# Table of effective hole mass and transverse speed of sound for crystals of four elements

We calculate the effective hole mass and transverse speed of sound of 17 crystals of four elements. We use PBEsol and run the calculations in VASP. The table below shows the results.

```
crystal             hole mass (mₑ)  transverse speed of sound (km/s)
CaY2Te2Se2 (P2/m)              0.3                             2.280
Na4MgCdCl8 (P2/m)              1.5                             2.151
AlGaHgS4 (I-4)                 0.4                             2.245
AlCdSbSe (R3m)                 0.2                             2.115
Al5GaAs3P3 (P3m1)              0.3                             3.596
NbAg3TeS3 (R3m)                0.6                             1.694
Rb2IBrO6 (Cm)                  0.9                             1.873
Al2GaSb2P (Imm2)               0.2                             2.817
Al2In3SbAs4 (Cm)               0.1                             2.418
YScTa2O8 (P1)                  1.8                             3.044
Y2ScInN4 (Cm)                  0.6                             4.097
Si2GeSnO8 (Cmmm)               1.3                             5.093
Li3TaTe2Se2 (Cmm2)             1.1                             1.068
AlGaSbAs (R3m)                 0.1                             2.634
In2Cu3RhO6 (C2/m)              1.2                             2.427
Al2GaB3N6 (P3m1)               0.7                             5.935
Y2GaInO6 (R3)                  1.8                             3.259
```

Al2GaB3N6 has the highest transverse speed of sound in the table, at 5.935 km/s. Li3TaTe2Se2 has the lowest, at 1.068 km/s. Compare the transverse speed of sound with the effective hole mass. No clear trend links them in this set. The transverse speed of sound of Al2In3SbAs4 is 2.418 km/s. The transverse speed of sound of In2Cu3RhO6 is 2.427 km/s, nearly the same. Yet the effective hole mass is 0.1 mₑ for Al2In3SbAs4 and 1.2 mₑ for In2Cu3RhO6. The mean transverse speed of sound is 1.681 km/s for the 3 crystals that contain tellurium and 3.122 km/s for all others.